Crystals of space group Amm2: densities of states near the Fermi level

What follows is a table of 8 crystals of space group Amm2. The densities of states near the Fermi level in it were calculated at the LDA level with GPAW 26.7.0. Before these calculations, the structures had been relaxed with a different method, PBEsol. Only the mean atomic mass is not a result of the calculations, since it is just the formula weight divided by the number of atoms.

| crystal | DOS within 0.2 eV of the Fermi level (states/eV per atom) | mean atomic mass (u) |
|---|---|---|
| Nb2Co5Ir | 0.90 | 84 |
| BaCdPb2 | 0.42 | 166 |
| NiCu2Ag3Sb2 | 0.36 | 94 |
| NiCu2Ag3Sn2 | 0.41 | 93 |
| Ti3Mn3InBi | 0.93 | 79 |
| NaAuCl2 | 0.10 | 73 |
| NiCu3Ag2Sn2 | 0.39 | 88 |
| W2Si3Ge | 0.12 | 87 |

Of all the entries, NaAuCl2 has the lowest density of states near the Fermi level (0.10 states/eV per atom), while Ti3Mn3InBi has the highest (0.93 states/eV per atom). If you compare the mean atomic mass column with the density of states near the Fermi level column, there is no clear pattern between them in this set.